The work function, surface energy, mean nearest-neighbour distance and density of states near the Fermi level of films with (001) faces

Using SIESTA at the AM05 level, we have calculated the work function, surface energy, mean nearest-neighbour distance and density of states near the Fermi level of 6 films with (001) faces, and the table below sets them side by side.

| crystal | crystal structure | film | work function (eV) | surface energy (J/m²) | mean nearest-neighbour distance (Å) | DOS within 0.2 eV of the Fermi level (states/eV per atom) |
|---|---|---|---|---|---|---|
| BaPb(001) | Cmcm | 12.0 Å | 2.4 | 0.550 | 3.37 | 0.7 |
| Hf3C2N(001) | I4/mmm | 20.6 Å | 3.1 | 2.037 | 2.24 | 0.2 |
| CaBi2(001) | Cmcm | 11.3 Å | 3.5 | 0.620 | 3.23 | 0.6 |
| Fe(001) | bcc | 11.2 Å | 3.5 | 3.266 | 2.41 | 1.3 |
| PdBiSb(001) | P-1 | 12.6 Å | 3.8 | 0.427 | 2.77 | 0.5 |
| NiSi(001) | P2_13 | 11.3 Å | 4.6 | 1.250 | 2.31 | 0.4 |

In most cases, a crystal with a larger mean nearest-neighbour distance also has a higher density of states near the Fermi level, though this should be read as a tendency rather than a strict rule. The tendency does not hold for CaBi2(001) and Fe(001). With a larger mean nearest-neighbour distance (3.23 Å against 2.41 Å), CaBi2(001) still has a lower density of states near the Fermi level (0.6 states/eV per atom against 1.3 states/eV per atom). The density of states near the Fermi level is highest for Fe(001), where it reaches 1.3 states/eV per atom, and lowest for Hf3C2N(001), where it comes to 0.2 states/eV per atom.